# Crystals that contain silver: maximum atomic spin moment, formation energy and mean nearest-neighbour distance

Using PBE in VASP, we calculated the maximum atomic spin moment, formation energy and mean nearest-neighbour distance of 9 crystals that contain silver, and the results are listed below. Mean atomic mass needs no calculation of the crystal. It is fixed by the formula.

```
crystal    structure  mean atomic mass (u)  max. spin moment of an atom (μB)  formation energy (eV/atom)  mean nearest-neighbour distance (Å)
CoCu4Ag           Cm                 70.16                             1.528                        0.19                                 2.57
Ga2Fe3Ag3       Pmmm                 78.82                             2.600                        0.15                                 2.66
MnFeAgO4        Imma                 40.38                             3.594                       −1.11                                 1.99
BaYCuAgO5       P4mm                 53.07                             0.162                       −1.72                                 2.16
Co6AgIr        P-3m1                 81.71                             1.727                        0.15                                 2.48
MnAg7As4       P-42m                 92.48                             3.197                        0.12                                 2.57
CoCu2Ag       P6/mmm                 73.47                             1.705                        0.54                                 2.52
AgRu         WC type                104.47                             0.936                        0.59                                 2.73
Co5Ag6Au        P3m1                 94.90                             1.876                        0.25                                 2.64
```

Of all entries, AgRu has the largest mean nearest-neighbour distance at 2.73 Å, and MnFeAgO4 has the smallest mean nearest-neighbour distance at 1.99 Å. Crystals with a larger mean nearest-neighbour distance tend to have a higher mean atomic mass as well, though there are exceptions. Exceptions exist. Take CoCu4Ag: its mean nearest-neighbour distance, 2.57 Å, is larger than that of Co6AgIr, 2.48 Å. Yet its mean atomic mass, 70.16 u, is lower than that of Co6AgIr, 81.71 u.